Calculated gap between filled and empty levels, maximum shift of a host atom and outward shift of the neighbours for point defects in crystals that contain oxygen

So what we're looking at is gap between filled and empty levels, maximum shift of a host atom and outward shift of the neighbours for 11 point defects in crystals that contain oxygen, all calculated with PBEsol in VASP 6.6.1.

```
crystal    crystal structure                                               defect  gap between filled and empty levels (eV)  max. shift of a host atom (Å)  mean outward shift of neighbours (Å)
K4Br2O                I4/mmm           K vacancy (14-fold site), cell of 34 atoms                                      0.00                            0.3                                  0.11
NaSbO2                  C2/c                         Sb vacancy, cell of 31 atoms                                      0.00                            1.2                                  0.56
CaSiO3                   P-1            O vacancy (site 1 of 9), cell of 29 atoms                                      4.28                            0.3                                 −0.27
HfSi2GeO8               Pmm2            O vacancy (site 4 of 8), cell of 23 atoms                                      2.07                            0.5                                  0.06
Li2SiO3               Cmc2_1            O vacancy (4-fold site), cell of 35 atoms                                      3.93                            0.3                                 −0.20
Si2GeSnO8               Cmmm                         Si vacancy, cell of 23 atoms                                      0.00                            0.3                                  0.16
Cs2NaAsO4             P2_1/m                         Na vacancy, cell of 31 atoms                                      0.00                            0.5                                  0.12
LaYO3                   P3m1            O vacancy (3-fold site), cell of 29 atoms                                      0.98                            0.5                                  0.07
MgGa2O4                 Imma  O vacancy (next to 3 Ga and 1 Mg), cell of 27 atoms                                      1.40                            0.3                                 −0.03
NaSbO3                   R-3                         Sb vacancy, cell of 39 atoms                                      0.28                            0.4                                  0.27
SnSiO4                  Cmmm                  Si-on-Sn antisite, cell of 24 atoms                                      1.98                            0.2                                 −0.17
```

Averaged over the 5 crystals that contain silicon, the gap between filled and empty levels is 2.45 eV, while the others come to 0.44 eV. If you sort by gap between filled and empty levels, the outward shift of the neighbours mostly goes down, so a larger gap between filled and empty levels tends to come with a smaller outward shift of the neighbours. Not every crystal fits, though. The Sb vacancy in NaSbO3 has a gap between filled and empty levels of 0.28 eV against 0.00 eV for the K vacancy in K4Br2O, but its outward shift of the neighbours, at 0.27 Å, is larger than the 0.11 Å of the K vacancy in K4Br2O.